# Calculated volume per atom and elastic constant C33 of crystals of space group P4/nmm

The volume per atom and elastic constant C33 in this table rest on calculations with MACE-MPA-0 in MACE 0.3.16 and cover 15 crystals of space group P4/nmm.

| crystal | volume per atom (Å³) | C33 (GPa) |
|---|---|---|
| LaPdBiSb | 27.0 | 78.3 |
| YScSb | 25.9 | 142.1 |
| EuAgPdAs2 | 21.1 | 99.3 |
| CeAsO | 17.7 | 214.3 |
| TaPtGe | 17.2 | 332.8 |
| NaMnP | 17.1 | 32.3 |
| TaRuGe | 16.6 | 393.2 |
| PdMoGe | 15.8 | 254.1 |
| TiPdSi | 15.6 | 162.4 |
| WO3 | 14.5 | 235.6 |
| TiWSi4 | 13.6 | 421.8 |
| FeRu | 12.8 | 286.6 |
| VMnP | 11.8 | 376.8 |
| TiVC | 11.5 | 386.5 |
| TaCrN | 11.2 | 339.4 |

TiWSi4 shows the highest elastic constant C33 in the table, at 421.8 GPa, while NaMnP shows the lowest elastic constant C33, at 32.3 GPa. In most pairs of crystals, the one with the higher elastic constant C33 has the smaller volume per atom. TaRuGe runs against this trend. Its elastic constant C33 is higher than that of FeRu (393.2 GPa against 286.6 GPa), yet its volume per atom is larger (16.6 Å³ against 12.8 Å³). A mean elastic constant C33 of 148.5 GPa holds for the 4 crystals that contain palladium, against 287.4 GPa for the rest.